**Table of density, Poisson's ratio and elastic constant C33 for crystals of three elements**

We calculated the density, Poisson's ratio and elastic constant C33 of 8 crystals of three elements. The method was SevenNet-0, and the program was SevenNet 0.13.0.

\begin{tabular}{lrrrr}
\hline
crystal & structure & density (g/cm³) & Poisson's ratio & C33 (GPa) \\
\hline
Hf6TaC7 & R-3m & 12.824 & 0.2647 & 412.62 \\
TlBiTe2 & R-3m & 7.635 & 0.2962 & 32.34 \\
Mg4Zn3O7 & R-3m & 4.867 & 0.3019 & 274.90 \\
Ga2InP3 & I-4m2 & 4.269 & 0.3181 & 106.15 \\
Al3SbAs2 & I-4m2 & 3.830 & 0.3186 & 86.73 \\
TaInO2 & P-6m2 & 8.999 & 0.4107 & 236.31 \\
In5Ni4Cu & P4/m & 9.141 & 0.4478 & 131.83 \\
Ru6Si2B & P-62m & 9.920 & 0.4614 & 368.81 \\
\hline
\end{tabular}

For these crystals, the density and the Poisson's ratio do not seem to be related.